## Table of shear modulus and formation energy: crystals of three elements

For 12 crystals of three elements, shear modulus and formation energy were calculated with PET-OMat-S, using UPET. The table gives the results.

| crystal | shear modulus (GPa) | formation energy (eV/atom) |
|---|---|---|
| La3CoBr3 (Pm-3m) | 23.69 | −1.249 |
| Al3CoNi2 (P2/m) | 69.53 | −0.624 |
| Al4AsP3 (P-43m) | 44.98 | −0.587 |
| Ta3P2C (R32) | 106.39 | −0.544 |
| NbVAs4 (Cm) | 80.66 | −0.408 |
| La2In8Co (P4/mmm) | 30.66 | −0.373 |
| Pd4Te7S (R3) | 13.02 | −0.276 |
| Hg4Te3Se (P-43m) | 14.35 | −0.164 |
| Cu6PtIr (P-6m2) | 53.60 | 0.009 |
| Ru6SiGe (P4/mmm) | 38.48 | 0.125 |
| AlCoAg2 (R-3m) | 31.09 | 0.219 |
| HfSn3C4 (P-43m) | 61.73 | 0.541 |

Sorting by shear modulus does not bring out any clear order in formation energy. Of all entries, HfSn3C4 shows the highest formation energy (0.541 eV/atom) and La3CoBr3 the lowest (−1.249 eV/atom).